**Table of volume per atom, lattice parameter c and lattice parameter b, crystals of space group Pm that contain ruthenium**

All values below are calculated results, not measurements: volume per atom, lattice parameter c and lattice parameter b of 12 crystals of space group Pm that contain ruthenium, obtained with PBE using Quantum ESPRESSO. PBE usually gives volumes slightly larger than measured, and so densities slightly too low.

| crystal | volume per atom (Å³) | c (Å) | b (Å) |
|---|---|---|---|
| CoNiRu2Si4 | 12.874 | 6.2503 | 2.98 |
| Ni3RuSi3Ge | 12.968 | 6.0876 | 3.11 |
| NiPdRu6Si4 | 13.153 | 7.4441 | 4.01 |
| NiPtRu6Si4 | 13.185 | 7.4413 | 4.02 |
| Al2RhRu | 13.493 | 7.3461 | 4.24 |
| CoPtRu2Si4 | 13.510 | 6.3229 | 3.06 |
| NiPtRu2Si4 | 13.672 | 6.3365 | 3.12 |
| PdPtRu2Si4 | 14.265 | 6.4369 | 3.16 |
| Pt2Ru2Si3Ge | 14.725 | 6.4388 | 3.20 |
| PdPt2RuSi4 | 14.879 | 6.1485 | 3.51 |
| NiPtRu2Ge4 | 15.112 | 6.5093 | 3.26 |
| Pt5RuSiGe2 | 15.464 | 6.4680 | 3.76 |

As a rule, lattice parameter b and lattice parameter c go up together here: a larger lattice parameter b mostly comes with a larger lattice parameter c. PdPt2RuSi4 and NiPtRu2Si4 do not fit the tendency. The lattice parameter b of PdPt2RuSi4 is larger (3.51 Å against 3.12 Å), while its lattice parameter c is smaller (6.1485 Å against 6.3365 Å). The lattice parameter c of NiPdRu6Si4 is the largest in the set (7.4441 Å), and that of Ni3RuSi3Ge is the smallest (6.0876 Å).